# Log entry: elastic constant C44, elastic constant C13 and shear modulus of crystals that contain calcium

This entry collects elastic constant C44, elastic constant C13 and shear modulus of 14 crystals that contain calcium. We calculated everything with PET-OMat-S, using UPET.

\begin{tabular}{lrrrr}
\hline
crystal & structure & C44 (GPa) & C13 (GPa) & shear modulus (GPa) \\
\hline
CaLi2 & P6\_3/mmc & 2.97 & 8.53 & 3.9 \\
Ca2SnPb3Sb2 & P-4m2 & 15.62 & 32.82 & 11.1 \\
CaZnSn2 & P4/mmm & 17.24 & 28.75 & 19.0 \\
CaFeCoBi2 & I-4m2 & 20.32 & 46.81 & 17.1 \\
BaCaLi2Bi2 & P-3m1 & 23.03 & 14.01 & 23.1 \\
CaMnZn & P4/nmm & 23.62 & 28.53 & 18.6 \\
CaY2SnS6 & P-6m2 & 26.95 & 46.04 & 7.2 \\
Ca3FeCu2O6 & P4/mmm & 31.00 & 40.65 & 57.5 \\
CaGa2H2 & P-3m1 & 31.78 & 20.91 & 31.3 \\
Ca2LaFeO6 & R-3 & 42.07 & 50.03 & 47.1 \\
CaHfPd10 & P6/mmm & 42.45 & 82.17 & 52.1 \\
CaCoNiAs2 & I-4m2 & 47.43 & 56.53 & 40.9 \\
CaFeCoP2 & I-4m2 & 81.24 & 50.58 & 58.9 \\
BaCaMn2O6 & P4/mmm & 83.19 & 71.14 & 67.7 \\
\hline
\end{tabular}

CaHfPd10 comes out with the highest elastic constant C13, 82.17 GPa. The lowest elastic constant C13 belongs to CaLi2, at 8.53 GPa. In most cases the crystal with the higher elastic constant C44 also has the higher elastic constant C13. Compare CaGa2H2 with CaFeCoBi2: elastic constant C44 is 31.78 GPa and 20.32 GPa, elastic constant C13 is 20.91 GPa and 46.81 GPa. So CaGa2H2 has the higher elastic constant C44 but the lower elastic constant C13.